**Band gaps of crystals of space group Pnma**

Take 10 crystals of space group Pnma. Their band gaps were worked out with r2SCAN+D4 in the unnamed plane-wave code, and that is what the table shows. Unlike the other columns, the mean atomic mass follows from the formula alone.

```
crystal	band gap (eV)	mean atomic mass (u)
MgB4	0.5	13.5
NaIO3	4.2	39.6
ZrO2	3.5	41.1
Sn2S3	0.9	66.7
La2S3	1.3	74.8
PbF2	4.8	81.7
SrBr2	5.2	82.5
GePd	0.0	89.5
BaBr2	4.7	99.0
PbS	1.5	119.6
```

If you run down the column, SrBr2 has the largest band gap at 5.2 eV, and GePd has the smallest at 0.0 eV. Knowing the mean atomic mass of a crystal here doesn't tell you much about its band gap, since the two aren't related in any obvious way. Averaged over the 3 crystals that contain sulfur, the band gap is 1.2 eV. For the remaining ones it is 3.3 eV.